For 10 crystals of three elements, the density of states near the Fermi level and Fermi velocity were calculated with RPBE, using SIESTA, and are listed in the table. These calculations start from structures that had already been relaxed with PBE. The mean atomic mass in the table follows from the chemical formula alone.

| crystal | structure | mean atomic mass (u) | DOS within 0.2 eV of the Fermi level (states/eV per atom) | mean Fermi velocity (×10⁵ m/s) |
|---|---|---|---|---|
| TaCoRe | P3m1 | 142.03 | 0.95 | 3.3 |
| NiPtW2 | Pmmm | 155.36 | 0.83 | 3.4 |
| VNiPt | Imm2 | 101.57 | 0.84 | 3.5 |
| NiIrW2 | Pmmm | 154.65 | 0.72 | 3.8 |
| MnNi2Sn | Heusler | 72.76 | 0.61 | 4.7 |
| Nb2SiC | R-3m | 56.48 | 0.68 | 4.7 |
| TaVC2 | R-3m | 63.98 | 0.41 | 4.9 |
| Al2CuIr | P4/mmm | 77.43 | 0.28 | 6.6 |
| Al2CuPt | P4/mmm | 78.15 | 0.29 | 7.9 |
| Al2NiCu | P4/mmm | 44.05 | 0.24 | 8.9 |

As a rule, the Fermi velocity is lower where the density of states near the Fermi level is higher, though the trend is not strict. For VNiPt and NiPtW2, the relation is reversed. The density of states near the Fermi level of VNiPt is higher (0.84 states/eV per atom against 0.83 states/eV per atom), but its Fermi velocity is higher (3.5 ×10⁵ m/s against 3.4 ×10⁵ m/s). Taking only the 3 crystals that contain copper, the Fermi velocity averages 7.8 ×10⁵ m/s. The remaining crystals average 4.0 ×10⁵ m/s.